The following table holds 7 crystals of space group Im-3 together with their bulk modulus, band gap and Poisson's ratio, all calculated by me with PBEsol in the unnamed plane-wave code.

| crystal | bulk modulus (GPa) | band gap (eV) | Poisson's ratio |
|---|---|---|---|
| PdSb3 | 80.13 | 0.00 | 0.345 |
| IrBi3 | 86.49 | 0.00 | 0.286 |
| FeSb3 | 91.48 | 0.00 | 0.277 |
| CoSb3 | 96.77 | 0.27 | 0.231 |
| RhSb3 | 100.30 | 0.00 | 0.263 |
| IrSb3 | 109.46 | 0.17 | 0.255 |
| IrAs3 | 144.08 | 0.16 | 0.241 |

In most cases, the crystal with the higher Poisson's ratio has the smaller band gap. The tendency does not hold for IrSb3 and IrAs3: although the Poisson's ratio of IrSb3 (0.255) is higher than that of IrAs3 (0.241), the band gap of IrSb3 (0.17 eV) is larger than that of IrAs3 (0.16 eV). Band gaps calculated with PBEsol are usually smaller than measured ones.